With PBEsol in GPAW, we calculate the c-axis Drude plasma energy, basal-plane product of resistivity and mean free path and formation energy of 6 crystals that contain yttrium and list them below. The mean atomic mass does not come from the calculations. It follows from the formula.

```
crystal  structure  mean atomic mass (u)  c-axis Drude plasma energy (eV)  basal-plane product of resistivity and mean free path (×10⁻¹⁶ Ω m²)  formation energy (eV/atom)
YGa2        P6/mmm                  76.1                              4.1                                                               12.963                       -0.70
YB2         P6/mmm                  36.8                              4.8                                                               10.199                       -0.64
YSi2        P6/mmm                  48.4                              5.5                                                                6.777                       -0.62
YAl2Ge2      P-3m1                  57.6                              1.9                                                               12.721                       -0.45
YAl2Si2      P-3m1                  39.8                              1.7                                                               12.222                       -0.41
Y2C           R-3m                  63.3                              1.8                                                               14.097                       -0.34
```

The basal-plane product of resistivity and mean free path is largest for Y2C and smallest for YSi2: 14.097 ×10⁻¹⁶ Ω m² against 6.777 ×10⁻¹⁶ Ω m². Crystals with a larger basal-plane product of resistivity and mean free path mostly have a higher mean atomic mass as well. Compare YB2 and YSi2. The basal-plane product of resistivity and mean free path of YB2 is larger, 10.199 ×10⁻¹⁶ Ω m² against 6.777 ×10⁻¹⁶ Ω m², but its mean atomic mass is lower: 36.8 u against 48.4 u.